Films that contain iridium: work function and density of states near the Fermi level

Here we have 9 films that contain iridium. For each one, the work function and density of states near the Fermi level were calculated with LDA in SIESTA. The structures were relaxed beforehand. That was done with PBE.

| crystal | crystal structure | film | work function (eV) | DOS within 0.2 eV of the Fermi level (states/eV per atom) |
|---|---|---|---|---|
| Mg3Mn3Ir2(0001) | – | 8 Å, Mg at the surface | 3.9 | 1.009 |
| Ir2P(111) | antifluorite | 9.7 Å | 4.6 | 0.351 |
| Mn3Al3Ir2(0001) | – | 8 Å, Al at the surface | 4.7 | 0.955 |
| IrRuSi4(11-20) | R-3m | 6.0 Å | 4.8 | 0.452 |
| NiIrSi2(100) | Pmn2_1 | 7.0 Å | 4.9 | 0.509 |
| IrSi(100) | Pnma | 11.1 Å | 5.0 | 0.628 |
| Mn3Ir(0001) | – | 8 Å, Mn at the surface | 5.1 | 1.221 |
| IrRu(110) | P4/mmm | 9.6 Å | 5.3 | 1.329 |
| Pt4Ir(001) | I4/m | 7.9 Å | 5.9 | 1.604 |

Pt4Ir(001) has the highest density of states near the Fermi level here, 1.604 states/eV per atom. Ir2P(111) has the lowest, 0.351 states/eV per atom. The work function and the density of states near the Fermi level tend to move together. A larger work function usually comes with a higher density of states near the Fermi level. There can be exceptions. Not every pair follows this. For IrRuSi4(11-20), the work function is 4.8 eV, above the 3.9 eV of Mg3Mn3Ir2(0001). But the density of states near the Fermi level of IrRuSi4(11-20) is 0.452 states/eV per atom, which is lower than the 1.009 states/eV per atom of Mg3Mn3Ir2(0001). Group the crystals. The 3 that contain silicon have a mean density of states near the Fermi level of 0.530 states/eV per atom. The remaining ones have a mean of 1.078 states/eV per atom.